## Defect formation energy and density of states near the Fermi level across point defects in crystals that contain copper

The numbers below are calculated, not measured: defect formation energy and density of states near the Fermi level for 11 point defects in crystals that contain copper, obtained with PBE in VASP 6.6.1.

\begin{tabular}{lrrrr}
\hline
crystal & crystal structure & defect & defect formation energy (eV) & DOS within 0.4 eV of the Fermi level (states/eV per atom) \\
\hline
Ca3ZnCu2O6 & P2/m & Zn-on-Cu antisite, cell of 24 atoms & -0.72 & 0.1 \\
FeCuIr4Se8 & F-43m & Fe-on-Ir antisite, cell of 28 atoms & 0.26 & 0.6 \\
Al2CuRu & P4/mmm & C interstitial, cell of 33 atoms & 2.58 & 0.3 \\
Cu2MoSnS6 & R3 & Mo-on-Cu antisite (6-fold site), cell of 30 atoms & -0.83 & 0.5 \\
LuCu5 & F-43m & Lu vacancy, cell of 23 atoms & 3.16 & 0.5 \\
CuIrMo6 & P4/mmm & Cu vacancy, cell of 31 atoms & 2.45 & 0.9 \\
Al2CuIr & Pmmm & Ir vacancy, −3\% biaxial strain in the (100) plane, cell of 31 atoms & 1.28 & 0.3 \\
TiCuW & P3m1 & Cu-on-W antisite, cell of 27 atoms & -0.36 & 1.1 \\
Y3ScCu4 & Im-3m & Y vacancy, cell of 31 atoms & 2.15 & 0.8 \\
CuPt7 & Fm-3m & N interstitial, cell of 33 atoms & 2.53 & 1.1 \\
Al4CuPtIr2 & Pm & Cu vacancy, cell of 31 atoms & 0.71 & 0.5 \\
\hline
\end{tabular}

The 3 crystals that contain aluminium have a mean density of states near the Fermi level of 0.4 states/eV per atom, and the rest have a mean of 0.7 states/eV per atom. Sorting by density of states near the Fermi level doesn't put the defect formation energy values in any recognisable order for this table.

For clarity: the defects carry no charge, and the energies assume atoms are exchanged with the pure elements.